## Density and volume per atom for a set of crystals of two elements

Listed below are 9 crystals of two elements together with their density and volume per atom, as calculated in VASP at the PBEsol level. The mean atomic mass in the table is not a calculated result. It follows directly from the chemical formula.

```
crystal	density (g/cm³)	volume per atom (Å³)	mean atomic mass (u)
Al2O3 (Cmc2_1)	2.6	13.26	20.39
CaO (zinc blende)	2.7	17.46	28.04
BaH2 (Pnma)	4.3	17.87	46.45
Ti3Al (Fm-3m)	4.4	16.14	42.65
ZnO (P6_3mc)	5.7	11.83	40.69
GaSn3 (I4/mmm)	7.2	24.68	106.46
RuSi (CsCl type)	8.7	12.33	64.58
NbPb3 (Cu3Au type)	11.9	25.00	178.63
TaRu (Cmmm)	15.1	15.55	141.01
```

- As a general trend, a crystal with a higher mean atomic mass tends to have a higher density too.
- Compare BaH2 with ZnO. The mean atomic mass is 46.45 u for BaH2 and 40.69 u for ZnO, so BaH2 has the higher mean atomic mass, but its density is lower: 4.3 g/cm³ against 5.7 g/cm³.
- Density is mean atomic mass divided by volume per atom. For BaH2 the volume per atom is 17.87 Å³, larger than the 11.83 Å³ of ZnO, and this is why BaH2 ends up less dense even with the heavier atoms.
- Averaged over the 3 crystals that contain oxygen, the density is 3.7 g/cm³. For the remaining crystals it is 8.6 g/cm³.